A table of band gap, density and volume per atom for crystals of space group P-4m2 that contain nitrogen

Below you will find 12 crystals of space group P-4m2 that contain nitrogen. Their band gap, density and volume per atom were calculated with PBEsol, and CP2K was the program used.

```
crystal,band gap (eV),density (g/cm³),volume per atom (Å³)
AlGa2SbN4,0.000,5.52,12.94
Ga2AsN,0.000,5.67,16.73
AlBN2,2.906,3.36,8.13
YGaN2,0.289,5.30,14.62
B2PN,0.299,3.19,8.65
KLiHfN2,1.875,4.92,17.04
In2AsN,0.000,6.12,21.60
ScAlN2,2.059,3.35,12.40
B2AsN,0.000,4.81,9.54
KLiTiN2,1.923,2.68,15.13
B2SbN,0.000,5.45,11.99
ScAlGa2N4,2.144,4.64,11.96
```

Here is another way to group the data. Taking only the 3 crystals that contain arsenic, the mean band gap is 0.000 eV. All the others give 1.277 eV. One trend stands out: when the band gap is larger, the density is in most cases lower. Looking closely, AlBN2 and KLiTiN2 do not fit the pattern. The band gap is 2.906 eV for AlBN2 and 1.923 eV for KLiTiN2, while the density is 3.36 g/cm³ for AlBN2 and 2.68 g/cm³ for KLiTiN2, so the density of AlBN2 is higher. Band gaps calculated with PBEsol are usually smaller than measured ones.